A data brief on point defects in crystals that contain molybdenum: outward shift of the neighbours, maximum shift of a host atom and defect formation energy

This brief collects calculated values of outward shift of the neighbours, maximum shift of a host atom and defect formation energy for 10 point defects in crystals that contain molybdenum. All calculations were done with PET-OMat-S+D3(BJ) in UPET 0.3.1.

```json
[
  {"crystal": "W2Mo2Se3S5", "crystal structure": "P3m1", "defect": "W vacancy (site 1 of 2), cell of 35 atoms", "mean outward shift of neighbours (Å)": 0.01, "max. shift of a host atom (Å)": 0.11, "defect formation energy (eV)": 5.8},
  {"crystal": "WMoSeS3", "crystal structure": "P3m1", "defect": "S-on-Mo antisite, cell of 24 atoms", "mean outward shift of neighbours (Å)": 0.07, "max. shift of a host atom (Å)": 0.11, "defect formation energy (eV)": 5.4},
  {"crystal": "W3MoSe4S4", "crystal structure": "Pm", "defect": "Se-on-W antisite (site 1 of 3), cell of 24 atoms", "mean outward shift of neighbours (Å)": 0.10, "max. shift of a host atom (Å)": 0.15, "defect formation energy (eV)": 5.1},
  {"crystal": "Mo2TeS3", "crystal structure": "P3m1", "defect": "S-on-Mo antisite (next to 3 S and 3 Te), cell of 24 atoms", "mean outward shift of neighbours (Å)": 0.09, "max. shift of a host atom (Å)": 0.11, "defect formation energy (eV)": 3.8},
  {"crystal": "WMoSe2S2", "crystal structure": "P3m1", "defect": "S vacancy (site 1 of 4), cell of 35 atoms", "mean outward shift of neighbours (Å)": 0.04, "max. shift of a host atom (Å)": 0.15, "defect formation energy (eV)": 3.5},
  {"crystal": "Mo4SeS7", "crystal structure": "Pm", "defect": "S vacancy (site 5 of 7), cell of 23 atoms", "mean outward shift of neighbours (Å)": 0.00, "max. shift of a host atom (Å)": 0.06, "defect formation energy (eV)": 3.4},
  {"crystal": "W2Mo2SeS7", "crystal structure": "P3m1", "defect": "S vacancy (site 2 of 7), cell of 35 atoms", "mean outward shift of neighbours (Å)": 0.02, "max. shift of a host atom (Å)": 0.10, "defect formation energy (eV)": 3.4},
  {"crystal": "MoTeS", "crystal structure": "P-3m1", "defect": "Te vacancy (site 1 of 2), cell of 35 atoms", "mean outward shift of neighbours (Å)": -0.08, "max. shift of a host atom (Å)": 0.09, "defect formation energy (eV)": 2.4},
  {"crystal": "WMoSe4", "crystal structure": "P-6m2", "defect": "Mo-on-W antisite, +3% biaxial strain in the (0001) plane, cell of 24 atoms", "mean outward shift of neighbours (Å)": 0.00, "max. shift of a host atom (Å)": 0.01, "defect formation energy (eV)": -0.4},
  {"crystal": "Mo2TeSeS2", "crystal structure": "P3m1", "defect": "Se-on-Te antisite, cell of 24 atoms", "mean outward shift of neighbours (Å)": -0.02, "max. shift of a host atom (Å)": 0.02, "defect formation energy (eV)": -0.9}
]
```

At 0.10 Å, the outward shift of the neighbours of the Se-on-W antisite in W3MoSe4S4 is the largest in the set. At the other end is the Te vacancy in MoTeS, with -0.08 Å. On the whole, the maximum shift of a host atom and the outward shift of the neighbours rise together: a larger maximum shift of a host atom mostly goes with a larger outward shift of the neighbours. For the Te vacancy in MoTeS and the Mo-on-W antisite in WMoSe4, the relation is reversed. The maximum shift of a host atom of the Te vacancy in MoTeS is larger (0.09 Å against 0.01 Å), but its outward shift of the neighbours is smaller (-0.08 Å against 0.00 Å).

Each defect is neutral, and its energy is computed for atoms exchanged with the pure elements.